Computed minimum direct gap and volume per atom of selected crystals of two elements

The table lists the minimum direct gap and volume per atom of 12 crystals of two elements, calculated with AM05 in SIESTA.

```
crystal            minimum direct gap (eV)  volume per atom (Å³)
ZnO (rock salt)                      2.389                   9.7
TiO2 (P4_2/nmc)                      2.461                   9.7
Nb2S5 (Pmmn)                         0.588                  27.7
CaF2 (fluorite)                      7.644                  13.4
ScCl3 (ReO3 type)                    3.117                  30.2
CuCl (wurtzite)                      1.095                  19.2
ScF3 (ReO3 type)                     6.673                  16.4
AgBr (rock salt)                     2.800                  23.5
SiO2 (P1)                            6.075                  16.9
Si7Ge9 (Cm)                          0.559                  21.9
ZrC (P6_3mc)                         0.659                  16.0
HfO2 (Pca2_1)                        4.514                  11.0
```

For the 4 crystals that contain oxygen, the mean volume per atom is 11.8 Å³. The rest have a mean of 21.0 Å³. A clear trend of the minimum direct gap with the volume per atom is not found for these crystals.